**Calculated formation energy and maximum atomic spin moment for crystals that contain iron**

Here we look at 19 crystals that contain iron. The table shows their formation energy and maximum atomic spin moment. We calculated these values with optB88-vdW, using VASP.

| crystal | formation energy (eV/atom) | max. spin moment of an atom (μB) |
|---|---|---|
| FeCo (CsCl type) | -0.03 | 2.69 |
| Fe2CoPt (P-6m2) | 0.04 | 2.71 |
| MnInFeCo (F-43m) | 0.21 | 2.66 |
| Fe2NiPt (P2/m) | -0.06 | 2.77 |
| FeCo (Cmmm) | 0.01 | 2.55 |
| MnFeCoSn (F-43m) | 0.03 | 2.85 |
| FeCo (Amm2) | 0.01 | 2.62 |
| Fe2CoNi (P4/mmm) | 0.00 | 2.56 |
| MnFeCoGe (F-43m) | -0.16 | 2.68 |
| VFe (CsCl type) | -0.17 | 0.96 |
| Fe3As (Cu3Au type) | 0.05 | 2.46 |
| MnFe2Pt (P-6m2) | 0.15 | 3.08 |
| MnGaFeCo (F-43m) | -0.14 | 2.48 |
| FeCo (R-3m) | 0.07 | 2.43 |
| FeCu3 (Cu3Au type) | 0.23 | 2.55 |
| Fe3As (Pm-3n) | 0.00 | 2.31 |
| FeNiPt2 (Pmmm) | -0.18 | 2.97 |
| FeNi6Pt (P4/mmm) | -0.06 | 2.82 |
| FeCo4Ni (P3m1) | 0.01 | 2.35 |

The maximum atomic spin moment does not rise or fall in any clear way with the formation energy. For these crystals, the two seem unrelated. Let us compare averages. The 5 crystals that contain platinum have a mean maximum atomic spin moment of 2.87 μB. The rest have a mean maximum atomic spin moment of 2.44 μB. Keep one limit in mind. These calculations do not show whether all of these crystals can be made. Some are known only on paper.